Comparing mean nearest-neighbour distances across crystals that contain lanthanum

Below are 17 crystals that contain lanthanum. Their mean nearest-neighbour distances come from calculations with MACE-MPA-0 in MACE 0.3.16. We did not calculate the mean atomic mass. It comes directly from the formula of each crystal.

| crystal | mean nearest-neighbour distance (Å) | mean atomic mass (u) |
|---|---|---|
| LaTa2AlO8 (C2) | 1.933 | 55 |
| LaLu2NbO7 (Cmcm) | 2.100 | 63 |
| La2AlGaO6 (I4/m) | 2.043 | 47 |
| LaAl2BiO6 (R32) | 2.032 | 50 |
| LaVO4 (I4_1/amd) | 1.868 | 42 |
| La2MnZnO6 (R-3) | 2.045 | 49 |
| LaTe (NiAs type) | 3.277 | 133 |
| SrLa4PbO8 (Amm2) | 2.401 | 70 |
| LaCoPS (P4/nmm) | 2.557 | 65 |
| LaTaPb2O6 (R-3) | 2.180 | 83 |
| La2VCuO6 (P4/mmm) | 2.073 | 49 |
| KLaHfTiO6 (F-43m) | 2.148 | 50 |
| KLaHfTiO6 (Pmm2) | 2.111 | 50 |
| RbLaSi2O6 (P4/mmm) | 2.004 | 38 |
| NaLaHf2O6 (I-42m) | 2.176 | 61 |
| LaTaZn2N4 (I-4m2) | 2.160 | 63 |
| LaDyRu6B3C (P-6m2) | 2.326 | 79 |

In most cases, a larger mean nearest-neighbour distance goes with a higher mean atomic mass. There may be exceptions. An exception is La2VCuO6. Its mean nearest-neighbour distance is larger than that of LaTa2AlO8, at 2.073 Å against 1.933 Å. Its mean atomic mass is lower, though, at 49 u against 55 u. The mean nearest-neighbour distance is largest for LaTe, at 3.277 Å. It is smallest for LaVO4, at 1.868 Å.